Results for crystals of space group I4/mmm that contain molybdenum: formation energy and density

Calculated with PET-OMAD-S in UPET, the formation energy and density of 18 crystals of space group I4/mmm that contain molybdenum are collected in the table below.

```
crystal	formation energy (eV/atom)	density (g/cm³)
W2Mo	0.00	16.47
W3Mo2	0.00	15.87
W4Mo3	0.00	15.62
WMo2	0.00	13.46
Hf2Mo	-0.01	13.01
TaMo2	-0.15	12.89
Pd8Mo	-0.12	12.04
TaWMo10	-0.04	11.81
Pd2Mo	0.02	11.52
NbMo2	-0.10	9.86
Nb2Mo	-0.10	9.32
MoGe2	-0.24	9.02
TiMo2	-0.17	8.65
V2Mo	-0.10	8.01
Ti2MoN3	-1.39	6.80
Ti2MoCN2	-1.23	6.65
VMo4Si10	-0.59	6.03
Al3Mo	-0.26	4.93
```

In most pairs, the crystal with the higher density also has the higher formation energy. Hf2Mo and Pd2Mo run against this tendency: Hf2Mo has the higher density (13.01 g/cm³ against 11.52 g/cm³), yet its formation energy is lower, -0.01 eV/atom against 0.02 eV/atom. TaMo2 is a further exception. Its density is higher than that of NbMo2 (12.89 g/cm³ against 9.86 g/cm³), yet its formation energy is lower than that of NbMo2 (-0.15 eV/atom against -0.10 eV/atom). The formation energy ranges from -1.39 eV/atom for Ti2MoN3 to 0.02 eV/atom for Pd2Mo.